This data set holds 12 point defects in crystals that contain tellurium with their density of states near the Fermi level, change in volume per atom and distance to the site's neighbours, all calculated with rev-vdW-DF2 using Quantum ESPRESSO.

<table>
<tr><th>crystal</th><th>crystal structure</th><th>defect</th><th>DOS within 0.4 eV of the Fermi level (states/eV per atom)</th><th>change in volume (%)</th><th>mean distance to neighbours (Å)</th></tr>
<tr><td>TiMoTe3Se</td><td>P3m1</td><td>Sb-doped, cell of 24 atoms</td><td>0.48</td><td>-1.1</td><td>2.89</td></tr>
<tr><td>HfTeSe</td><td>P-6m2</td><td>25% Sb, −0.5% biaxial strain in the (0001) plane</td><td>0.56</td><td>0.0</td><td>2.84</td></tr>
<tr><td>TaWTe4</td><td>P-6m2</td><td>25% I</td><td>0.85</td><td>-0.7</td><td>2.83</td></tr>
<tr><td>TiMoTe4</td><td>P-6m2</td><td>25% Sb</td><td>0.81</td><td>-2.2</td><td>2.77</td></tr>
<tr><td>ZrWTe3Se</td><td>P3m1</td><td>Nb-doped, cell of 24 atoms</td><td>0.50</td><td>-1.6</td><td>2.72</td></tr>
<tr><td>ZrMoTe4</td><td>P-6m2</td><td>2.78% Br</td><td>0.44</td><td>-0.1</td><td>2.66</td></tr>
<tr><td>HfMoTeSe3</td><td>P3m1</td><td>Ta-doped, cell of 24 atoms</td><td>0.52</td><td>0.8</td><td>2.61</td></tr>
<tr><td>TaWTeS3</td><td>P3m1</td><td>8.33% Cl</td><td>0.31</td><td>0.3</td><td>2.58</td></tr>
<tr><td>TiMoTe2S2</td><td>P-6m2</td><td>Sc-doped, cell of 24 atoms</td><td>0.74</td><td>2.0</td><td>2.56</td></tr>
<tr><td>Cu2TeS</td><td>P4mm</td><td>12.5% Br</td><td>0.58</td><td>2.4</td><td>2.55</td></tr>
<tr><td>TiWTe2Se2</td><td>P-6m2</td><td>25% P</td><td>0.65</td><td>-2.0</td><td>2.43</td></tr>
<tr><td>B2TeC</td><td>R3m</td><td>14.3% As</td><td>0.18</td><td>-1.5</td><td>2.03</td></tr>
</table>

Across these crystals, the change in volume per atom and the distance to the site's neighbours varied without any clear relation to each other.